# Density of states near the Fermi level, distance to the site's neighbours and change in volume per atom, computed for point defects in crystals that contain tellurium

Calculations with rev-vdW-DF2 in VASP 6.6.1 gave the density of states near the Fermi level, distance to the site's neighbours and change in volume per atom of 16 point defects in crystals that contain tellurium shown in the table.

```
crystal      crystal structure                                              defect  DOS within 0.4 eV of the Fermi level (states/eV per atom)  mean distance to neighbours (Å)  change in volume (%)
Pt3TeSe2S3                  Cm                          In-doped, cell of 27 atoms                                                       0.23                             2.73                 3.369
W3MoTe6S2                   Pm                                            16.7% Cl                                                       0.28                             2.67                -2.847
Sn4TeSe4S3                P3m1                                            11.1% As                                                       0.32                             2.75                -0.821
Pt3TeSe4S                   Cm                           I-doped, cell of 27 atoms                                                       0.33                             2.77                 3.011
HfTe2                CdI2 type  11.1% Ta, −2.4% biaxial strain in the (0001) plane                                                       0.34                             2.82                -0.297
ZrTe2                CdI2 type                          Hf-doped, cell of 27 atoms                                                       0.34                             2.88                -0.015
ZrPt2Te3Se3                 Cm                                              25% In                                                       0.36                             2.88                 3.216
In2GeTe4                   R3m                                              25% Br                                                       0.37                             3.20                 2.443
Pt3TeSe5                  P31m                          Fe-doped, cell of 27 atoms                                                       0.39                             2.43                -1.550
PdPtTe2S2                   Pm                          Cl-doped, cell of 24 atoms                                                       0.40                             2.66                 1.569
NbWTe4                   P-6m2                          Al-doped, cell of 24 atoms                                                       0.46                             2.85                 1.336
HfTeSe                   P-6m2                                            12.5% Ta                                                       0.50                             2.82                -1.458
ZrTaTe4                  P-3m1                                              25% Br                                                       0.54                             2.80                -2.596
TiMoTe2S2                P-6m2                                            11.1% Bi                                                       0.58                             2.75                 3.275
TiMoTe4                  P-6m2                          In-doped, cell of 24 atoms                                                       0.70                             2.96                 3.569
TiTeSe                   P-6m2                                            12.5% Nb                                                       0.73                             2.62                 0.027
```

The highest density of states near the Fermi level in the table is that of TiTeSe with 12.5% Nb (0.73 states/eV per atom), the lowest that of In-doped Pt3TeSe2S3 (0.23 states/eV per atom). No clear dependence of change in volume per atom on density of states near the Fermi level is apparent in these data.